A look at the mean nearest-neighbour distance and work function of films with (0001) faces that contain lead

For this comparison I took 8 films with (0001) faces that contain lead and calculated their mean nearest-neighbour distance and work function with PBEsol, using Quantum ESPRESSO.

| crystal | crystal structure | film | mean nearest-neighbour distance (Å) | work function (eV) |
|---|---|---|---|---|
| SnPb(0001) | – | 12 Å, Sn at the surface | 3.32 | 4.19 |
| BaPb3(0001) | R-3m | 14.2 Å | 3.37 | 3.21 |
| CdPb(0001) | – | 12 Å, Cd at the surface | 3.34 | 3.80 |
| Pb(0001) | hcp | 8.7 Å | 3.44 | 4.16 |
| WPb2(0001) | P6_222 | 7.6 Å | 2.87 | 4.27 |
| GePb(0001) | – | 12 Å, Ge at the surface | 3.05 | 4.75 |
| Ti3Pb(0001) | P6_3/mmc | 4.7 Å | 2.74 | 4.23 |
| Ba5Pb9Sb6(0001) | – | 14 Å, Sb at the surface | 3.30 | 3.46 |

As a rule of thumb, the mean nearest-neighbour distance and the work function pull in opposite directions here: where the mean nearest-neighbour distance is larger, the work function tends to be smaller. The rule does not hold for Pb(0001) compared with Ba5Pb9Sb6(0001). Its mean nearest-neighbour distance is larger (3.44 Å versus 3.30 Å), but its work function is larger (4.16 eV versus 3.46 eV).